**Computed mean nearest-neighbour distance, minimum optical phonon frequency and electronic permittivity for a set of crystals that contain aluminium**

For 14 crystals that contain aluminium, the mean nearest-neighbour distance, minimum optical phonon frequency and electronic permittivity were calculated with LDA, using VASP. The results are given in the table below.

```json
[
  {"crystal": "Al2CdTe4 (I-4)", "mean nearest-neighbour distance (Å)": 2.644, "min. optical phonon at Γ (cm⁻¹)": 52.04, "electronic relative permittivity": 8.67},
  {"crystal": "Al3As2P (Imm2)", "mean nearest-neighbour distance (Å)": 2.388, "min. optical phonon at Γ (cm⁻¹)": 93.76, "electronic relative permittivity": 9.10},
  {"crystal": "Al2AsP (P-4m2)", "mean nearest-neighbour distance (Å)": 2.387, "min. optical phonon at Γ (cm⁻¹)": 115.43, "electronic relative permittivity": 8.88},
  {"crystal": "Al2InP3 (P3m1)", "mean nearest-neighbour distance (Å)": 2.377, "min. optical phonon at Γ (cm⁻¹)": 63.87, "electronic relative permittivity": 9.05},
  {"crystal": "AlP (wurtzite)", "mean nearest-neighbour distance (Å)": 2.354, "min. optical phonon at Γ (cm⁻¹)": 99.83, "electronic relative permittivity": 8.42},
  {"crystal": "InAlN2 (P-6m2)", "mean nearest-neighbour distance (Å)": 2.038, "min. optical phonon at Γ (cm⁻¹)": -328.74, "electronic relative permittivity": 6.25},
  {"crystal": "La2LuAlO6 (R-3)", "mean nearest-neighbour distance (Å)": 2.021, "min. optical phonon at Γ (cm⁻¹)": 49.56, "electronic relative permittivity": 4.84},
  {"crystal": "ScAlN2 (P-6m2)", "mean nearest-neighbour distance (Å)": 2.018, "min. optical phonon at Γ (cm⁻¹)": -52.17, "electronic relative permittivity": 6.27},
  {"crystal": "LaLuAl2O6 (R32)", "mean nearest-neighbour distance (Å)": 1.956, "min. optical phonon at Γ (cm⁻¹)": -132.47, "electronic relative permittivity": 4.35},
  {"crystal": "ScAlO3 (R32)", "mean nearest-neighbour distance (Å)": 1.940, "min. optical phonon at Γ (cm⁻¹)": 214.36, "electronic relative permittivity": 4.13},
  {"crystal": "AlInO3 (R3c)", "mean nearest-neighbour distance (Å)": 1.920, "min. optical phonon at Γ (cm⁻¹)": 150.01, "electronic relative permittivity": 4.13},
  {"crystal": "YAl3O6 (R3)", "mean nearest-neighbour distance (Å)": 1.892, "min. optical phonon at Γ (cm⁻¹)": 166.83, "electronic relative permittivity": 3.72},
  {"crystal": "AlN (wurtzite)", "mean nearest-neighbour distance (Å)": 1.880, "min. optical phonon at Γ (cm⁻¹)": 238.91, "electronic relative permittivity": 4.48},
  {"crystal": "VAlO4 (Cmcm)", "mean nearest-neighbour distance (Å)": 1.729, "min. optical phonon at Γ (cm⁻¹)": 183.54, "electronic relative permittivity": 4.18}
]
```

The highest electronic permittivity in the table belongs to Al3As2P (9.10), and the lowest belongs to YAl3O6 (3.72). In most cases, a larger mean nearest-neighbour distance goes together with a higher electronic permittivity.

One exception: ScAlO3 has a larger mean nearest-neighbour distance than AlN (1.940 Å against 1.880 Å), while the electronic permittivity of ScAlO3 is lower (4.13 against 4.48). Of the crystals in the table, 4 contain phosphorus. Their mean electronic permittivity is 8.86, while the remaining crystals average 5.10. A negative entry among the phonon frequencies should be read as an imaginary frequency. It indicates that the structure is not stable in this form.